The values of volume per atom and elastic constant C12 in this table are calculated, not measured. They come from MACE-MPA-0 runs in MACE for 14 crystals of space group P-62m.

```
crystal,volume per atom (Å³),C12 (GPa)
BaLiP,25.612,37.88
Sc6TiTe2,23.338,41.09
LiY3Se2S3,35.795,46.17
Hf3Bi2S3,23.823,66.02
Zr3Al3Cu2Pt,17.268,69.43
Ti3Ni3Si2Ge,13.523,87.64
TiNiGe,13.978,97.11
Ti6SiGe2,15.965,110.30
Al2Pd,15.412,121.70
HfRhSi,15.895,122.10
TiTaGe,16.104,140.19
NiPdGe,13.825,178.69
NiPtSi,13.287,207.18
Ta2VN3,10.748,418.37
```

Sorting by volume per atom roughly sorts by elastic constant C12 in the opposite direction. The match is not exact. Compare TiTaGe with Ti3Ni3Si2Ge. The volume per atom of TiTaGe is larger, at 16.104 Å³ versus 13.523 Å³. Its elastic constant C12, at 140.19 GPa versus 87.64 GPa, is higher all the same. The 4 crystals that contain nickel have a mean volume per atom of 13.653 Å³. The others have a mean of 19.996 Å³. LiY3Se2S3 has the largest volume per atom in the table, at 35.795 Å³. Ta2VN3 has the smallest, at 10.748 Å³.